Here we give the Debye temperature, volume per atom and longitudinal speed of sound for 13 crystals of space group P-3m1. These are calculated values, obtained with PET-OMat-S+D3(BJ) in UPET 0.3.1.

| crystal | elastic Debye temperature (K) | volume per atom (Å³) | longitudinal speed of sound (km/s) |
|---|---|---|---|
| YSc2N3 | 763.38 | 12.25 | 8.7 |
| CaMg2S3 | 531.51 | 18.77 | 7.2 |
| Y2InN3 | 517.87 | 13.79 | 6.6 |
| YIn5N6 | 478.83 | 13.02 | 5.9 |
| Mg3P2 | 467.78 | 18.73 | 6.9 |
| CaMg2Se3 | 379.78 | 21.66 | 5.3 |
| K3Cr2CuO8 | 349.02 | 14.63 | 4.8 |
| Mg3As2 | 337.20 | 20.51 | 5.2 |
| K3LiCr2O8 | 311.23 | 14.84 | 4.5 |
| K3Cr2AgO8 | 253.62 | 15.99 | 3.9 |
| Mg3Sb2 | 244.67 | 25.25 | 4.2 |
| Mg3Bi2 | 175.43 | 27.24 | 3.3 |
| Cs2V2I3Br3 | 117.90 | 35.25 | 2.3 |

YSc2N3 has the highest longitudinal speed of sound in the set, at 8.7 km/s, while the lowest longitudinal speed of sound belongs to Cs2V2I3Br3, at 2.3 km/s. There is a general trend for the Debye temperature and the longitudinal speed of sound to rise together, although it does not hold for every crystal. Y2InN3 goes against the trend when set beside Mg3P2. Its Debye temperature is higher, 517.87 K against 467.78 K, while its longitudinal speed of sound is lower, 6.6 km/s against 6.9 km/s. The longitudinal speed of sound drops steadily as we move down the group in Mg3P2 6.9 km/s, Mg3As2 5.2 km/s, Mg3Sb2 4.2 km/s, Mg3Bi2 3.3 km/s.